Minimum direct gap and density of crystals of space group Pm that contain sulfur

The table below lists the minimum direct gap and density of 8 crystals of space group Pm that contain sulfur. All values were calculated with PBE in SIESTA 5.4.2.

| crystal | minimum direct gap (eV) | density (g/cm³) |
|---|---|---|
| Zn3GeTeSe2S | 1.367 | 4.87 |
| Mg3HgSeS3 | 1.493 | 3.72 |
| MgZn3SeS3 | 2.034 | 3.70 |
| MgHg3SeS3 | 0.223 | 6.13 |
| Cd3HgSeS3 | 0.576 | 5.54 |
| Zn3PbTeSe2S | 1.382 | 5.30 |
| Zn3HgSeS3 | 0.807 | 5.33 |
| MgZn3TeSe2S | 0.670 | 4.36 |

Of all the crystals in the table, MgHg3SeS3 has the highest density, at 6.13 g/cm³, and MgZn3SeS3 has the lowest density, at 3.70 g/cm³. As a rule, crystals with a larger minimum direct gap have a lower density, though the rule does not hold in every case. We can see an exception when we compare Zn3PbTeSe2S with MgZn3TeSe2S. Zn3PbTeSe2S has the larger minimum direct gap (1.382 eV against 0.670 eV), and yet its density of 5.30 g/cm³ is higher than the 4.36 g/cm³ of MgZn3TeSe2S. The 4 crystals that contain magnesium have a mean density of 4.48 g/cm³, while the rest have a mean of 5.26 g/cm³.

It is good to know that volumes from PBE tend to be slightly larger than measured values. As a result, the densities come out slightly too low.